Calculated Fermi velocity, density of states near the Fermi level and volume per atom of crystals that contain copper

Collected here are the Fermi velocity, density of states near the Fermi level and volume per atom of 16 crystals that contain copper, as obtained from LDA calculations in SIESTA. The mean atomic mass in the table is not a result of the calculations but follows from the formula.

| crystal | structure | mean Fermi velocity (×10⁵ m/s) | mean atomic mass (u) | DOS within 0.2 eV of the Fermi level (states/eV per atom) | volume per atom (Å³) |
|---|---|---|---|---|---|
| TaCo2Cu | P4/mmm | 4.4 | 90.59 | 0.2 | 11.54 |
| CaCuO2 | P4/mmm | 6.7 | 33.91 | 0.2 | 11.15 |
| AlCu3 | Fm-3m | 12.2 | 54.41 | 0.3 | 11.46 |
| ZrZnCu2 | Heusler | 5.8 | 70.92 | 0.3 | 13.60 |
| Al2CuPt | P2/m | 7.6 | 78.15 | 0.3 | 13.61 |
| ZrInCu2 | Heusler | 7.1 | 83.28 | 0.3 | 15.45 |
| CuS | P4_2/mmc | 6.6 | 47.80 | 0.4 | 17.08 |
| ScAlCu2 | Heusler | 5.7 | 49.76 | 0.4 | 13.82 |
| AlCuPt | half-Heusler | 9.3 | 95.20 | 0.4 | 15.04 |
| CuSe | Pmmn | 5.7 | 71.26 | 0.4 | 17.04 |
| CuW | R-3m | 5.9 | 123.69 | 0.6 | 13.55 |
| CuPt | Amm2 | 4.7 | 129.31 | 0.8 | 13.70 |
| CoCu2Sn | Heusler | 4.1 | 76.18 | 0.8 | 12.96 |
| AlCuIr2 | P4/mmm | 3.1 | 118.74 | 0.9 | 12.76 |
| TiCu | R-3m | 3.7 | 55.71 | 1.0 | 13.24 |
| AlCuRh2 | P4/mmm | 2.8 | 74.09 | 1.0 | 12.53 |

On the whole, a higher density of states near the Fermi level goes with a lower Fermi velocity in this table. AlCuPt and TaCo2Cu run against this tendency: the density of states near the Fermi level of AlCuPt is higher (0.4 states/eV per atom against 0.2 states/eV per atom), yet its Fermi velocity is higher (9.3 ×10⁵ m/s against 4.4 ×10⁵ m/s). Of all the entries, AlCu3 reaches the highest Fermi velocity and AlCuRh2 the lowest Fermi velocity, at 12.2 ×10⁵ m/s and 2.8 ×10⁵ m/s respectively.